Calculations with PBE in VASP gave the density of states near the Fermi level and Fermi velocity of the 9 crystals that contain ruthenium listed here. These calculations started from structures that had already been relaxed with PBEsol. The mean atomic mass followed from the formula and was not part of the calculated results.

```
crystal   structure  mean atomic mass (u)  DOS within 0.2 eV of the Fermi level (states/eV per atom)  mean Fermi velocity (×10⁵ m/s)
PtRu2          Immm                   132                                                      0.782                             5.1
HgRuAs2         R3m                   113                                                      0.818                             3.7
TaAlRu2      P4/mmm                   103                                                      0.227                             4.9
HfTiCuRu       P4mm                    98                                                      0.839                             3.0
ZrRu      CsCl type                    96                                                      0.304                             6.5
RuSnAs2         R3m                    92                                                      0.601                             4.7
ZnRu2Si      P4/mmm                    74                                                      0.881                             3.9
NiRuSiGe       P4mm                    65                                                      0.343                             4.9
Al2NiRu      P4/mmm                    53                                                      0.353                             5.3
```

- The highest Fermi velocity was found for ZrRu, at 6.5 ×10⁵ m/s. The lowest Fermi velocity belonged to HfTiCuRu, at 3.0 ×10⁵ m/s.
- Density of states near the Fermi level and Fermi velocity tended to move in opposite directions: where the density of states near the Fermi level was higher, the Fermi velocity was mostly lower.
- One exception was Al2NiRu: its density of states near the Fermi level was higher than that of TaAlRu2 (0.353 states/eV per atom against 0.227 states/eV per atom), yet its Fermi velocity was higher (5.3 ×10⁵ m/s against 4.9 ×10⁵ m/s).